Density of states near the Fermi level, formation energy and lattice parameter a for a set of crystals of space group P-4m2 that contain tellurium

The following values of density of states near the Fermi level, formation energy and lattice parameter a were calculated for 9 crystals of space group P-4m2 that contain tellurium with PBEsol, using VASP.

| crystal | DOS within 0.2 eV of the Fermi level (states/eV per atom) | formation energy (eV/atom) | a (Å) |
|---|---|---|---|
| ZrSnTe4 | 0.564 | -0.33 | 4.9471 |
| Th2BiPTe2 | 0.429 | -1.01 | 4.2945 |
| CuPTe2 | 0.319 | 0.14 | 4.6247 |
| HfSnTe4 | 0.526 | -0.27 | 4.9223 |
| Th2AsPTe2 | 0.271 | -1.18 | 4.2304 |
| Mn2TeSe | 0.536 | 0.00 | 4.2514 |
| CrCuTe2 | 0.487 | 0.12 | 4.2240 |
| AgBi3As2Te2 | 0.349 | 0.15 | 4.9813 |
| Th2SbPTe2 | 0.409 | -1.09 | 4.2555 |

The lattice parameter a varies without clear dependence on the density of states near the Fermi level in this table. The 4 crystals that contain phosphorus have a mean density of states near the Fermi level of 0.357 states/eV per atom, the others one of 0.492 states/eV per atom.